Calculated values of density and mean nearest-neighbour distance for crystals of four elements

Using GPAW 26.7.0, we computed the density and mean nearest-neighbour distance of 13 crystals of four elements at the PBE level. The results are listed in the table.

```
crystal      structure  density (g/cm³)  mean nearest-neighbour distance (Å)
Li2Ga4PtRh        R-3m              8.5                                 2.64
Cu12SiGeSn2       Fmm2              8.4                                 2.59
CaHfRu2O6          R32              7.6                                 2.04
Ba2NbFeO6       P4/mmm              6.3                                 2.16
CoNi2TeO6           R3              6.2                                 2.01
AlIn3Bi2As2         Cm              6.0                                 2.66
CoCuAs2P2          P-1              5.7                                 2.29
AlGaBiSb           R3m              5.6                                 2.72
ZrAlSiC            R3m              4.5                                 2.32
GaInGeS4         I-4m2              4.4                                 2.50
MgCuAsCl         I-4m2              4.0                                 2.58
SiGeN2O             Cm              3.6                                 1.73
Mg2ScTaS6        Fm-3m              3.4                                 2.61
```

Values of the density span the interval between 3.4 g/cm³, found for Mg2ScTaS6, and 8.5 g/cm³, found for Li2Ga4PtRh. We find no evident connection between the mean nearest-neighbour distance and the density for this set of crystals.